**Exercise: comparing surface energy, work function and density of states near the Fermi level across films with (11-20) faces**

The values in the table are not measured but calculated: surface energy, work function and density of states near the Fermi level for 12 films with (11-20) faces, obtained with PBE in VASP 6.6.1.

| crystal | crystal structure | film | surface energy (J/m²) | work function (eV) | DOS within 0.2 eV of the Fermi level (states/eV per atom) |
|---|---|---|---|---|---|
| Cu2TeSe(11-20) | P-6m2 | 4.1 Å | 0.1 | 5.0 | 1.02 |
| InAuSn(11-20) | P3m1 | 9.4 Å | 0.5 | 4.2 | 0.42 |
| LaNiSnH2(11-20) | P6_3/mmc | 8.9 Å | 1.1 | 3.9 | 0.54 |
| TiNbN2(11-20) | P3m1 | 9.6 Å | 1.2 | 3.5 | 0.54 |
| MnCu(11-20) | R-3m | 9.0 Å | 1.6 | 4.0 | 0.83 |
| TaWN2(11-20) | P-6m2 | 7.3 Å | 2.1 | 4.5 | 0.46 |
| Hf3N2(11-20) | R3m | 6.4 Å | 2.2 | 3.5 | 0.77 |
| ZrTaN2(11-20) | P-6m2 | 6.1 Å | 2.2 | 3.8 | 0.47 |
| TiNb2MoN4(11-20) | P-6m2 | 5.8 Å | 2.3 | 3.6 | 0.69 |
| TaNbN2(11-20) | P-6m2 | 5.9 Å | 2.9 | 4.2 | 0.64 |
| MoB2(11-20) | R-3m | 9.1 Å | 3.0 | 4.8 | 0.44 |
| MoC(11-20) | WC type | 5.8 Å | 3.3 | 4.2 | 0.58 |

The highest surface energy in the table is that of MoC(11-20), at 3.3 J/m². At the other end stands Cu2TeSe(11-20), with 0.1 J/m². If we sort the crystals by surface energy, the density of states near the Fermi level goes up and down without a clear pattern.